# Point defects in crystals that contain molybdenum: distance to the site's neighbours and substitution energy

The following table gathers the distance to the site's neighbours and substitution energy of 12 point defects in crystals that contain molybdenum. All values come from calculations with PBEsol, carried out in VASP 6.6.1.

| crystal | crystal structure | defect | mean distance to neighbours (Å) | substitution energy (eV) |
|---|---|---|---|---|
| TiAl2Mo3C2 | P3m1 | N-doped, cell of 32 atoms | 2.0831 | -1.248 |
| TiAl6Mo | P4/mmm | W-doped, −1.2% biaxial strain in the (001) plane, cell of 32 atoms | 2.7597 | 1.052 |
| TiMo | CsCl type | Zr-doped, cell of 32 atoms | 2.7684 | 0.379 |
| MoN2 | P6_3/mmc | Nb-doped, cell of 24 atoms | 2.1080 | -0.345 |
| HfTaMoSi6 | P2 | W-doped, cell of 36 atoms | 2.6764 | 0.637 |
| ZrMo2 | cubic Laves | Sc-doped, cell of 24 atoms | 3.1534 | 0.368 |
| Mo3Sb7 | Im-3m | Ge-doped, cell of 40 atoms | 2.8467 | 0.535 |
| TiMoN2 | P6_3/mmc | Fe-doped, cell of 32 atoms | 2.1314 | 2.542 |
| AlMo3 | Pm-3n | Ga-doped, cell of 32 atoms | 2.7520 | 0.180 |
| Al5Mo | P6_322 | Ga-doped, cell of 36 atoms | 2.7864 | 0.311 |
| MoB2 | P6/mmm | Cl-doped, cell of 24 atoms | 2.3752 | 4.968 |
| Al10WMo | P312 | In-doped, cell of 36 atoms | 2.8352 | 1.135 |

Within this set of crystals, the distance to the site's neighbours and the substitution energy vary without any clear connection between them. Of the crystals in the table, Sc-doped ZrMo2 has the largest distance to the site's neighbours, 3.1534 Å, and N-doped TiAl2Mo3C2 the smallest, 2.0831 Å.